Computed change in volume per atom and distance to the site's neighbours of point defects in crystals that contain aluminium

For 13 point defects in crystals that contain aluminium, the change in volume per atom and distance to the site's neighbours were calculated with r2SCAN+rVV10, using VASP 6.6.1, and are given in the following table.

```
crystal      crystal structure                                         defect  change in volume (%)  mean distance to neighbours (Å)
LaAl2Ge2                 P-3m1                     Lu-doped, cell of 30 atoms                 -1.71                             3.01
AlGa4In2Sb7                R3m                                       14.3% Se                 -1.30                             2.63
SrAl4                   I4/mmm                                       12.5% Ge                 -1.07                             2.65
Sc2AlN3                  P-3m1                      O-doped, cell of 24 atoms                 -0.36                             2.21
AlAgSb2Te5                P3m1                     Zn-doped, cell of 36 atoms                  0.08                             2.92
Al2Ir                   P4/mmm                     Sn-doped, cell of 24 atoms                  0.29                             2.94
Ti2Al2RhRu3             P4/mmm                     Au-doped, cell of 32 atoms                  1.01                             2.87
LiAlGe            half-Heusler                     Sb-doped, cell of 48 atoms                  1.22                             2.75
Al2Ga3Sb5                I-4m2                                         20% Bi                  1.61                             2.72
Al13Os4                   C2/m                                       7.69% Cd                  2.23                             2.90
Al4TeSe2S                 P3m1                     Bi-doped, cell of 32 atoms                  2.48                             2.68
HgAl2Se4                    C2  25% Sn, +3% biaxial strain in the (110) plane                  2.67                             2.69
AlGaPN                    P3m1                     Pb-doped, cell of 32 atoms                  3.95                             2.43
```

With respect to the distance to the site's neighbours, the extremes are Lu-doped LaAl2Ge2 at 3.01 Å and O-doped Sc2AlN3 at 2.21 Å. Within this table, the change in volume per atom and the distance to the site's neighbours show no clear relation.